### Survey of volume per atom, density and minimum direct gap across crystals of four elements

Below are 8 crystals of four elements. For each, the volume per atom, density and minimum direct gap were calculated with TPSSh, using VASP.

| crystal | structure | volume per atom (Å³) | density (g/cm³) | minimum direct gap (eV) |
|---|---|---|---|---|
| YAlCO | P6_3mc | 13.357 | 4.47 | 2.8 |
| YInCO | P6_3mc | 15.669 | 6.14 | 1.6 |
| CaAlAsO | P6_3mc | 18.713 | 3.50 | 3.1 |
| CaInAsO | P6_3mc | 21.477 | 4.75 | 1.4 |
| BeCdSi2As4 | I-4 | 21.482 | 4.61 | 1.8 |
| AlCd2AgS4 | I-42m | 23.621 | 4.29 | 2.2 |
| AlCd2AgSe4 | I-42m | 27.097 | 5.17 | 1.6 |
| AlCd2AgTe4 | I-42m | 33.237 | 5.43 | 1.6 |

Among these crystals, the minimum direct gap of CaAlAsO is largest, namely 3.1 eV. That of CaInAsO is smallest, namely 1.4 eV. An inverse trend is visible. Crystals with a higher density mostly show a smaller minimum direct gap. Not every pair follows this. YInCO has a density of 6.14 g/cm³, and CaInAsO one of 4.75 g/cm³. The minimum direct gap of YInCO is larger, however, at 1.6 eV compared with 1.4 eV.